I computed band gap, density and volume per atom for 10 crystals that contain indium with LAK, using VASP 6.6.1. The results are in the table.

| crystal | structure | band gap (eV) | density (g/cm³) | volume per atom (Å³) |
|---|---|---|---|---|
| TiInNi2 | Heusler | 0.00 | 7.91 | 14.69 |
| InSb | wurtzite | 0.00 | 5.22 | 37.64 |
| InAuTe2 | I-42d | 0.00 | 6.67 | 35.30 |
| LaInAg2Se2O2 | P4mm | 0.00 | 6.76 | 20.24 |
| MgIn | CsCl type | 0.00 | 4.88 | 23.65 |
| InAgO2 | R-3m | 0.86 | 6.85 | 15.43 |
| Sc2InN3 | P-3m1 | 1.62 | 5.63 | 12.12 |
| YScIn2N4 | Cm | 1.78 | 6.60 | 13.19 |
| InAlN2 | P4/mmm | 1.92 | 6.45 | 10.93 |
| Zn3AlInO6 | R3m | 1.97 | 5.55 | 11.81 |

Of all entries, InSb has the largest volume per atom (37.64 Å³) and InAlN2 the smallest (10.93 Å³). Where the volume per atom is larger, the band gap is mostly smaller. One exception: InAgO2 has a larger volume per atom than TiInNi2, 15.43 Å³ against 14.69 Å³, but its band gap is larger, 0.86 eV against 0.00 eV.